### Band gaps of crystals of space group Fd-3m

This table covers 7 crystals of space group Fd-3m. Their band gaps were calculated in SIESTA at the revPBE level. Structural relaxation was done separately, with PBE. Mean atomic mass is set by the formula alone and is not a calculated quantity.

| crystal | band gap (eV) | mean atomic mass (u) |
|---|---|---|
| Ba2Ta2O7 | 0.9 | 68.1 |
| La2Hf2O7 | 4.3 | 67.9 |
| Sr2Ta2O7 | 1.5 | 59.0 |
| La2Zr2O7 | 4.0 | 52.0 |
| Ca2Ta2O7 | 2.2 | 50.4 |
| La2Ti2O7 | 2.8 | 44.1 |
| LiZn | 0.0 | 36.2 |

No clear link between band gap and mean atomic mass appears in these data.